Survey of lattice parameter a and formation energy in crystals of space group Im-3m that contain silicon

Using VASP with PBE, we computed the lattice parameter a and formation energy for a set of 12 crystals of space group Im-3m that contain silicon, listed in the table that follows. Mean atomic masses are included for reference. They come from the formulas, not from the calculations.

| crystal | mean atomic mass (u) | a (Å) | formation energy (eV/atom) |
|---|---|---|---|
| Pr3Ni6Si2 | 76 | 8.97 | -0.510 |
| Nd3Ni6Si2 | 76 | 8.93 | -0.540 |
| Dy3Fe6Si2 | 80 | 8.81 | -0.339 |
| Y3Ni6Si2 | 61 | 8.77 | -0.657 |
| Tm3Ni6Si2 | 83 | 8.69 | -0.692 |
| Lu3Ni6Si2 | 85 | 8.65 | -0.705 |
| Lu3Co6Si2 | 85 | 8.62 | -0.516 |
| Er4Al6FeSi6 | 62 | 8.35 | -0.448 |
| La4Ni6Rh6Si | 91 | 8.27 | -0.440 |
| Nd4Ni6IrSi6 | 76 | 8.23 | -0.634 |
| Cr4Ir7Si6 | 101 | 7.87 | -0.410 |
| Hf4Mn7Si6 | 75 | 7.87 | -0.524 |

Take Dy3Fe6Si2 and Y3Ni6Si2. Their lattice parameter a is almost the same, 8.81 Å and 8.77 Å, but the mean atomic mass comes out clearly different, 80 u and 61 u. In this table, the lattice parameter a and the mean atomic mass show no clear relation to each other. Of all the crystals, 7 contain nickel. Their mean lattice parameter a is 8.64 Å, against 8.30 Å for the remaining ones.